**Log entry, crystals of three elements: effective electron mass, effective hole mass and minimum direct gap**

Below are calculated effective electron mass, effective hole mass and minimum direct gap for 7 crystals of three elements. The method throughout is TPSS, and the code is VASP. The crystal structures were relaxed beforehand with PBE, not with the method used for these values.

| crystal | structure | electron mass (mₑ) | hole mass (mₑ) | minimum direct gap (eV) |
|---|---|---|---|---|
| SiGeO4 | P2_1 | 0.608 | 2.9 | 4.05 |
| Zr3Si3N8 | R3 | 0.945 | 2.0 | 2.50 |
| Mg4ZrN4 | P-43m | 0.370 | 1.2 | 2.78 |
| SiSnSe4 | P2 | 1.279 | 1.1 | 1.12 |
| BiSbO4 | Cmmm | 0.365 | 0.7 | 1.90 |
| Si5SnC6 | Cm | 0.387 | 0.7 | 2.33 |
| NbBiO4 | Cmmm | 0.563 | 0.4 | 1.43 |

There is a rough trend in the table: a larger effective hole mass mostly comes with a larger minimum direct gap. An exception to watch for is SiSnSe4. Its effective hole mass of 1.1 mₑ is above the 0.7 mₑ of BiSbO4, and still its minimum direct gap (1.12 eV) is smaller than that of BiSbO4 (1.90 eV).